Films that contain titanium and their density of states near the Fermi level and work function

Here are 8 films that contain titanium, and for each one we've got the density of states near the Fermi level and work function, computed with vdW-DF-cx using SIESTA. The structures themselves were relaxed beforehand with PBE.

```json
[
  {"crystal": "TiNiSi2(100)", "crystal structure": "Pmn2_1", "film": "7.6 Å", "DOS within 0.2 eV of the Fermi level (states/eV per atom)": 0.47, "work function (eV)": 4.22},
  {"crystal": "TiMoSi2Ge2(100)", "crystal structure": "C2", "film": "6.3 Å", "DOS within 0.2 eV of the Fermi level (states/eV per atom)": 0.68, "work function (eV)": 4.31},
  {"crystal": "ZrTiCS(11-20)", "crystal structure": "R3m", "film": "10.0 Å", "DOS within 0.2 eV of the Fermi level (states/eV per atom)": 0.36, "work function (eV)": 3.20},
  {"crystal": "Ti2AlGa(110)", "crystal structure": "Pmmm", "film": "6.9 Å", "DOS within 0.2 eV of the Fermi level (states/eV per atom)": 1.15, "work function (eV)": 4.11},
  {"crystal": "TiAl2(001)", "crystal structure": "I4_1/amd", "film": "12.2 Å", "DOS within 0.2 eV of the Fermi level (states/eV per atom)": 0.48, "work function (eV)": 4.04},
  {"crystal": "TiSiGe(110)", "crystal structure": "F222", "film": "4.3 Å", "DOS within 0.2 eV of the Fermi level (states/eV per atom)": 0.49, "work function (eV)": 3.65},
  {"crystal": "TiSi(100)", "crystal structure": "Cmmm", "film": "9.1 Å", "DOS within 0.2 eV of the Fermi level (states/eV per atom)": 0.80, "work function (eV)": 3.64},
  {"crystal": "TiMoN2(10-10)", "crystal structure": "P-3m1", "film": "7.4 Å", "DOS within 0.2 eV of the Fermi level (states/eV per atom)": 0.60, "work function (eV)": 4.13}
]
```

If you try to line up density of states near the Fermi level against work function here, no pattern really shows up. TiMoSi2Ge2(100) has the largest work function here, 4.31 eV. At the other end is ZrTiCS(11-20), with 3.20 eV.